Elastic constant C11 and elastic constant C33 across crystals that contain molybdenum

I ran PBE calculations in the unnamed plane-wave code for 13 crystals that contain molybdenum, and the table collects their elastic constant C11 and elastic constant C33.

| crystal | structure | C11 (GPa) | C33 (GPa) |
|---|---|---|---|
| WMoO6 | P4/mmm | 578 | 575.2 |
| Ru6WMo | P-6m2 | 516 | 585.7 |
| RuMoN2 | R-3m | 453 | 417.1 |
| ZrMoN2 | R-3m | 414 | 404.5 |
| Na2TiMoO6 | P4/mmm | 388 | 324.9 |
| Co6MoSi6 | P6/mmm | 386 | 507.8 |
| MoO3 | P6/mmm | 339 | 494.5 |
| MoSiGe | I4mm | 338 | 385.4 |
| MoTeO6 | P4mm | 321 | 316.4 |
| K2IrMoO6 | P4/mmm | 315 | 381.3 |
| Ba2MoGeO6 | P4/mmm | 264 | 137.1 |
| MoPb2 | P6_222 | 121 | 187.5 |
| CsScMo2O8 | P-3m1 | 75 | 17.3 |

Of all entries, Ru6WMo has the highest elastic constant C33, at 585.7 GPa, and CsScMo2O8 has the lowest, at 17.3 GPa. Where the elastic constant C33 is higher, the elastic constant C11 is usually higher too. One exception is Co6MoSi6: its elastic constant C33 is higher than that of RuMoN2 (507.8 GPa against 417.1 GPa), yet its elastic constant C11 is lower (386 GPa against 453 GPa). A further case is MoO3 compared with ZrMoN2. Its elastic constant C33 is higher (494.5 GPa versus 404.5 GPa), and still the elastic constant C11 comes out lower for MoO3, at 339 GPa against 414 GPa for ZrMoN2.